# Effective electron mass and band gap of crystals that contain selenium

This table lists the effective electron mass and band gap of 7 crystals that contain selenium. All values were calculated with r2SCAN in VASP. All crystal structures were first relaxed with r2SCAN+D3(BJ), and the calculations were then done on those structures.

| crystal | electron mass (mₑ) | band gap (eV) |
|---|---|---|
| MoTeSe (R3m) | 0.592 | 0.815 |
| Mo2Se3S (Imm2) | 0.646 | 0.844 |
| MoSe2 (P6_3/mmc) | 0.578 | 0.965 |
| GaIn2Se3 (P1) | 0.126 | 0.991 |
| Sn3Se4S2 (C2/m) | 0.359 | 1.107 |
| Hf3SeS5 (R3) | 0.595 | 1.267 |
| AlPSe4 (I222) | 0.725 | 1.611 |

Knowing the band gap of a crystal in this table tells you little about its effective electron mass. Of the crystals listed, AlPSe4 has the largest effective electron mass (0.725 mₑ) and GaIn2Se3 the smallest (0.126 mₑ).